We consider 12 crystals that contain tellurium. Their formation energy and bulk modulus, given in the table, are results of PET-OMAD-S+D3(BJ) calculations carried out in UPET.

| crystal | formation energy (eV/atom) | bulk modulus (GPa) |
|---|---|---|
| W2MoTeS5 (Cm) | -0.87 | 75.28 |
| Zn6TeSe3S2 (P3m1) | -0.61 | 68.17 |
| WMoTeSe2S (Pm) | -0.59 | 68.62 |
| WMoTeSe3 (Pmn2_1) | -0.51 | 70.30 |
| WMoTe2SeS (Pmn2_1) | -0.48 | 71.64 |
| MoTeSe (Pmma) | -0.47 | 68.45 |
| MoTeSe (Cm) | -0.46 | 68.99 |
| Al4Te2SeS (P3m1) | -0.42 | 34.85 |
| MgZn3Cd4Te8 (I-4m2) | -0.34 | 46.74 |
| Bi4Te3S3 (C2/m) | -0.32 | 41.94 |
| Bi4Sb4Te6SeS5 (Pm) | -0.31 | 47.85 |
| Bi4Sb4Te6Se5S (Pm) | -0.27 | 47.31 |

The highest bulk modulus in the table belongs to W2MoTeS5 (75.28 GPa), the lowest to Al4Te2SeS (34.85 GPa). A higher formation energy is generally accompanied by a lower bulk modulus in this table. The tendency does not hold in every case. Compare WMoTe2SeS and Zn6TeSe3S2: the former has the higher formation energy (-0.48 eV/atom against -0.61 eV/atom), but its bulk modulus is higher (71.64 GPa against 68.17 GPa). Bi4Sb4Te6SeS5 and Al4Te2SeS provide another counterexample. With -0.31 eV/atom against -0.42 eV/atom, Bi4Sb4Te6SeS5 has the higher formation energy of the two, but its bulk modulus, 47.85 GPa, is higher than the value of 34.85 GPa for Al4Te2SeS. The 6 crystals that contain molybdenum have a mean bulk modulus of 70.55 GPa, the others one of 47.81 GPa.